For 9 crystals of space group P-3m1, the mean nearest-neighbour distance, net spin moment per atom and longitudinal speed of sound were calculated with PBEsol, using the unnamed plane-wave code. The values are collected below.

\begin{tabular}{lrrr}
\hline
crystal & mean nearest-neighbour distance (Å) & net moment per atom (μB) & longitudinal speed of sound (km/s) \\
\hline
CrMo3N4 & 2.1079 & 0.0 & 8.87 \\
ZrVN2 & 2.1358 & 0.0 & 8.43 \\
Fe2N3 & 1.7015 & 0.9 & 8.20 \\
Sr3Ti2RuO9 & 2.1036 & 0.1 & 7.66 \\
GaNi9Ge2 & 2.4872 & 0.1 & 6.06 \\
Ga2Ni9Ge & 2.4886 & 0.1 & 5.94 \\
Ti3Ni2 & 2.4963 & 0.4 & 5.63 \\
Ce2GdO3 & 2.4195 & 1.1 & 5.54 \\
TiCrSb2 & 2.7108 & 0.5 & 4.88 \\
\hline
\end{tabular}

- Of the crystals in the table, CrMo3N4 has the highest longitudinal speed of sound, 8.87 km/s, and TiCrSb2 the lowest, 4.88 km/s.
- The longitudinal speed of sound and the mean nearest-neighbour distance tend to run against each other. A higher longitudinal speed of sound usually comes with a smaller mean nearest-neighbour distance.
- This does not hold for CrMo3N4 against Fe2N3. With 8.87 km/s its longitudinal speed of sound is higher than the 8.20 km/s of Fe2N3, but its mean nearest-neighbour distance is larger: 2.1079 Å compared with 1.7015 Å.
- Taking only the 3 crystals that contain nitrogen, the mean longitudinal speed of sound comes to 8.50 km/s, against 5.95 km/s for the remaining ones.